Interlayer binding energy and mean nearest-neighbour distance of sheets that contain selenium: calculated values

The table lists the calculated interlayer binding energy and mean nearest-neighbour distance of 6 sheets that contain selenium. All values were obtained with LDA in SIESTA.

\begin{tabular}{lrrr}
\hline
crystal & form & binding energy of the two layers (J/m²) & mean nearest-neighbour distance (Å) \\
\hline
MoSeS & turned 180°, S over a hollow & 0.270 & 2.4354 \\
PtSe2 & turned 180°, Se over Se & 0.204 & 2.5071 \\
Cr2TeSe2 & parallel, Te over a deeper Se & 0.387 & 2.5408 \\
ScBiTeSe2 & turned 180°, Te over Bi & 0.290 & 2.8138 \\
ZnSnSe2 & parallel, Se over Zn & 0.272 & 2.5598 \\
MoSe2 & parallel, Se over Mo & 0.277 & 2.5271 \\
\hline
\end{tabular}

The mean nearest-neighbour distance is largest for ScBiTeSe2, at 2.8138 Å, and smallest for MoSeS, at 2.4354 Å. As a tendency, the crystals with the larger mean nearest-neighbour distances also have the higher interlayer binding energies. The tendency does not hold for PtSe2 compared with MoSeS. Although the mean nearest-neighbour distance of PtSe2 is larger, at 2.5071 Å against 2.4354 Å, its interlayer binding energy of 0.204 J/m² is lower than the 0.270 J/m² of MoSeS. Cr2TeSe2 and MoSe2 have nearly the same mean nearest-neighbour distance (2.5408 Å and 2.5271 Å) but clearly different interlayer binding energies (0.387 J/m² and 0.277 J/m²).